# Mean nearest-neighbour distance and elastic constant C13: results for crystals of space group I-4m2

For 7 crystals of space group I-4m2, mean nearest-neighbour distance and elastic constant C13 were calculated with PET-MAD-S 1.6+D3(BJ) using UPET. The results are listed below.

| crystal | mean nearest-neighbour distance (Å) | C13 (GPa) |
|---|---|---|
| Ga3In2N5 | 1.996 | 138.42 |
| Si4GeC5 | 1.892 | 128.35 |
| LuYV2O8 | 1.797 | 80.62 |
| Zn7Se2S5 | 2.344 | 60.18 |
| Zn3Te2S | 2.499 | 44.42 |
| MgScSe2I | 2.656 | 39.49 |
| Mg5Te4S | 2.689 | 34.19 |

In most pairs of crystals, the one with the larger mean nearest-neighbour distance has the lower elastic constant C13. Compare Ga3In2N5 and LuYV2O8: Ga3In2N5 has the larger mean nearest-neighbour distance (1.996 Å, 1.797 Å), yet its elastic constant C13 of 138.42 GPa is higher than that of LuYV2O8, 80.62 GPa.